This table collects calculated volume per atom and density for 14 crystals of space group Pm-3n. The calculations used PBE and were carried out in VASP 6.6.1. Mean atomic masses are taken from the chemical formulas, not from the calculations.

| crystal | volume per atom (Å³) | density (g/cm³) | mean atomic mass (u) |
|---|---|---|---|
| HfC3 | 9.7 | 9.15 | 54 |
| Mn | 10.8 | 8.45 | 55 |
| Mo3Si | 14.8 | 8.87 | 79 |
| CuW3 | 15.2 | 16.75 | 154 |
| W3Mo | 16.4 | 16.43 | 162 |
| W | 16.4 | 18.61 | 184 |
| Ta | 18.7 | 16.03 | 181 |
| Si3Sn | 18.8 | 4.48 | 51 |
| AlAs3 | 18.9 | 5.54 | 63 |
| Li | 20.2 | 0.57 | 7 |
| Se | 20.8 | 6.31 | 79 |
| Sb3Se | 26.3 | 7.02 | 111 |
| Br | 26.5 | 5.01 | 80 |
| Sr3Mo | 36.3 | 4.10 | 90 |

- The largest and smallest values of density are found for W (18.61 g/cm³) and Li (0.57 g/cm³) respectively.
- Crystals with a higher density tend to have a smaller volume per atom, though not without exception.
- W is an exception to this: its density is higher than that of HfC3 (18.61 g/cm³ against 9.15 g/cm³), yet its volume per atom is larger (16.4 Å³ against 9.7 Å³).
- The higher density of W compared with HfC3 comes from heavier atoms, not tighter packing. The mean atomic mass is 184 u for W and 54 u for HfC3, while the volume per atom of W is the larger.
- A further case concerns Sb3Se and Si3Sn. Here Sb3Se has the higher density, 7.02 g/cm³ against 4.48 g/cm³ for Si3Sn, and its volume per atom (26.3 Å³) is still larger than that of Si3Sn (18.8 Å³).
- With a mean atomic mass of 111 u, the atoms of Sb3Se are heavier than those of Si3Sn, which average 51 u. This outweighs the larger volume per atom of Sb3Se and makes it the denser crystal.
- A mean density of 17.26 g/cm³ is found for the 3 crystals that contain tungsten. The other crystals average 6.87 g/cm³.